### Defect formation energy and maximum shift of a host atom calculated for point defects in crystals that contain selenium

This table records the calculated defect formation energy and maximum shift of a host atom for 9 point defects in crystals that contain selenium. All calculations were done with MACE-MPA-0+D3(BJ) in MACE.

| crystal | crystal structure | defect | defect formation energy (eV) | max. shift of a host atom (Å) |
|---|---|---|---|---|
| BiSbSe3 | – | Se vacancy (next to 2 Bi and 1 Sb), sheet, cell of 19 atoms | 1.567 | 0.20 |
| Mo2TeSe2S | P3m1 | Se vacancy (site 1 of 2), +1.6% biaxial strain in the (0001) plane, cell of 23 atoms | 3.102 | 0.14 |
| HfSe2 | CdI2 type | Hf interstitial, −0.5% biaxial strain in the (0001) plane, cell of 28 atoms | 2.717 | 0.14 |
| MoSeS | P3m1 | Mo vacancy (site 1 of 4), cell of 35 atoms | 4.326 | 0.15 |
| Zn2SeS | P-4m2 | S vacancy, cell of 31 atoms | 3.986 | 0.66 |
| Hf3TiSe4S4 | P3m1 | Se vacancy (site 1 of 4), cell of 47 atoms | 3.157 | 0.13 |
| PtSnSe2S2 | P2/m | Sn vacancy, cell of 23 atoms | 3.600 | 0.43 |
| In2SeS | P-3m1 | In interstitial, cell of 33 atoms | 0.226 | 0.17 |
| ZrHf3Se3S5 | Cm | Se vacancy (site 2 of 3), cell of 23 atoms | 3.236 | 0.13 |

No clear connection between the maximum shift of a host atom and the defect formation energy was found in this set. Splitting the table gave a mean maximum shift of a host atom of 0.13 Å for the 3 crystals that contain hafnium and of 0.29 Å for the rest.

The defects were neutral, and their energies referred to atoms exchanged with the pure elements.